The table below lists the band gaps of 17 crystals of space group R3, calculated at the r2SCANh level with VASP. Before these calculations, all structures had been relaxed using PBEsol. Mean atomic mass is included for reference. It is set by the formula and is not a calculated quantity.

\begin{tabular}{lrr}
\hline
crystal & band gap (eV) & mean atomic mass (u) \\
\hline
Ga2InSb3 & 0.442 & 103.3 \\
Sc2GaInSe6 & 1.203 & 74.8 \\
LiPb2BiO6 & 1.527 & 72.6 \\
Ga2InP3 & 1.934 & 57.9 \\
Ga2InN3 & 1.909 & 49.4 \\
NaLiTa2O6 & 5.975 & 48.8 \\
AlGa2InS6 & 2.051 & 47.4 \\
AlGaIn2O6 & 3.690 & 42.2 \\
LiTi2BiO6 & 3.763 & 40.8 \\
NaLiTaNbO6 & 5.508 & 40.0 \\
ScGa2InO6 & 4.349 & 39.5 \\
Ti2CdNiO6 & 3.930 & 36.3 \\
Li4TaV2BiO12 & 2.447 & 35.6 \\
NaLiMn2Cl6 & 4.712 & 35.3 \\
Ti2ZnNiO6 & 3.753 & 31.6 \\
NaLiNb2O6 & 5.283 & 31.2 \\
ScAlGa2O6 & 5.619 & 30.7 \\
\hline
\end{tabular}

There is a general tendency for the mean atomic mass to be lower where the band gap is larger. NaLiTa2O6 and Ti2ZnNiO6 are an exception: the band gap of NaLiTa2O6 is larger (5.975 eV against 3.753 eV), but its mean atomic mass of 48.8 u is higher than that of Ti2ZnNiO6 (31.6 u). At the top of the range for band gap is NaLiTa2O6, with 5.975 eV. At the bottom is Ga2InSb3, with 0.442 eV. Splitting the table, the 4 crystals that contain sodium give a mean band gap of 5.370 eV and the others 2.817 eV.